## Computed band gap and formation energy of crystals of space group Aem2 that contain sulfur

This memo covers 16 crystals of space group Aem2 that contain sulfur. For each one the table gives band gap and formation energy, as calculated with r2SCAN in VASP 6.6.1.

```
crystal       band gap (eV)  formation energy (eV/atom)
TiZnCu2Se2S2           0.00                      -0.744
CuAg2AsS4              0.00                      -0.111
GaCuHg2S4              0.00                      -0.448
CdAg2SnSe2S2           0.00                      -0.343
InAgS2                 0.00                      -0.536
CuInS2                 0.00                      -0.614
Cu2ZnSnS4              0.00                      -0.499
La2TeSO2               0.33                      -2.802
CdCu2GeS4              0.47                      -0.505
ZnCu2GeS4              0.74                      -0.568
ZnCd2HgSe2S2           0.84                      -0.649
Zn2GaAgS4              1.22                      -0.779
Ga2HgS4                1.44                      -0.652
In2CdS4                1.70                      -0.759
ZnIn2S4                1.94                      -0.809
Mg2AlAgS4              2.22                      -1.266
```

In most cases a higher formation energy goes along with a smaller band gap. The trend breaks for CdCu2GeS4 and TiZnCu2Se2S2. With -0.505 eV/atom against -0.744 eV/atom, the formation energy of CdCu2GeS4 is higher, while its band gap of 0.47 eV is larger than the 0.00 eV of TiZnCu2Se2S2.